The effective electron mass, density, effective hole mass and band gap shown here for 18 crystals that contain phosphorus come from PBE calculations run in VASP.

```json
[
  {"crystal": "CsAu3PCl", "structure": "P3m1", "electron mass (mₑ)": 0.17, "density (g/cm³)": 6.7, "hole mass (mₑ)": 0.33, "band gap (eV)": 0.61},
  {"crystal": "Ag3PO4", "structure": "C2/c", "electron mass (mₑ)": 0.59, "density (g/cm³)": 6.0, "hole mass (mₑ)": 1.61, "band gap (eV)": 0.46},
  {"crystal": "BaZnPF", "structure": "P4/nmm", "electron mass (mₑ)": 0.24, "density (g/cm³)": 5.1, "hole mass (mₑ)": 0.48, "band gap (eV)": 0.44},
  {"crystal": "BaCd2AsP", "structure": "P4mm", "electron mass (mₑ)": 0.21, "density (g/cm³)": 5.1, "hole mass (mₑ)": 0.34, "band gap (eV)": 0.34},
  {"crystal": "BaSr2P2O8", "structure": "R-3m", "electron mass (mₑ)": 0.43, "density (g/cm³)": 4.6, "hole mass (mₑ)": 2.06, "band gap (eV)": 5.29},
  {"crystal": "AlIn7As2P6", "structure": "C2", "electron mass (mₑ)": 0.04, "density (g/cm³)": 4.6, "hole mass (mₑ)": 0.10, "band gap (eV)": 0.45},
  {"crystal": "Ga2InAsP2", "structure": "I-4m2", "electron mass (mₑ)": 0.04, "density (g/cm³)": 4.6, "hole mass (mₑ)": 0.10, "band gap (eV)": 0.52},
  {"crystal": "AlGa3In2As3P3", "structure": "P1", "electron mass (mₑ)": 0.05, "density (g/cm³)": 4.5, "hole mass (mₑ)": 0.13, "band gap (eV)": 0.71},
  {"crystal": "Ga5In3P8", "structure": "P3m1", "electron mass (mₑ)": 0.13, "density (g/cm³)": 4.3, "hole mass (mₑ)": 0.24, "band gap (eV)": 0.62},
  {"crystal": "Ga5AsP4", "structure": "Imm2", "electron mass (mₑ)": 0.08, "density (g/cm³)": 4.3, "hole mass (mₑ)": 0.19, "band gap (eV)": 1.22},
  {"crystal": "Li2Zn2AsP", "structure": "P-4m2", "electron mass (mₑ)": 0.10, "density (g/cm³)": 4.1, "hole mass (mₑ)": 0.17, "band gap (eV)": 0.96},
  {"crystal": "Al2Ga4As3P3", "structure": "P3m1", "electron mass (mₑ)": 0.12, "density (g/cm³)": 4.0, "hole mass (mₑ)": 0.20, "band gap (eV)": 0.81},
  {"crystal": "Al5Ga2As5P2", "structure": "R3m", "electron mass (mₑ)": 0.09, "density (g/cm³)": 3.7, "hole mass (mₑ)": 0.22, "band gap (eV)": 1.13},
  {"crystal": "Al3InAs2P2", "structure": "Pm", "electron mass (mₑ)": 0.34, "density (g/cm³)": 3.6, "hole mass (mₑ)": 0.22, "band gap (eV)": 1.09},
  {"crystal": "ZnP2", "structure": "P2_1/c", "electron mass (mₑ)": 0.27, "density (g/cm³)": 3.5, "hole mass (mₑ)": 0.39, "band gap (eV)": 0.75},
  {"crystal": "Al4As3P", "structure": "R3m", "electron mass (mₑ)": 0.33, "density (g/cm³)": 3.3, "hole mass (mₑ)": 0.26, "band gap (eV)": 1.43},
  {"crystal": "Al6SbAs2P3", "structure": "C2", "electron mass (mₑ)": 0.29, "density (g/cm³)": 3.2, "hole mass (mₑ)": 0.31, "band gap (eV)": 1.01},
  {"crystal": "K2NaAlAsP", "structure": "Ima2", "electron mass (mₑ)": 0.18, "density (g/cm³)": 2.4, "hole mass (mₑ)": 2.39, "band gap (eV)": 1.24}
]
```

The effective hole mass and the effective electron mass mostly move together, so a larger effective hole mass usually means a larger effective electron mass. Compare K2NaAlAsP with Al3InAs2P2. Although the effective hole mass of K2NaAlAsP is larger (2.39 mₑ against 0.22 mₑ), its effective electron mass is smaller, at 0.18 mₑ against 0.34 mₑ. On average, the effective electron mass is 0.09 mₑ for the 6 crystals that contain gallium and 0.27 mₑ for the rest.

PBE usually underestimates band gaps compared with measurements.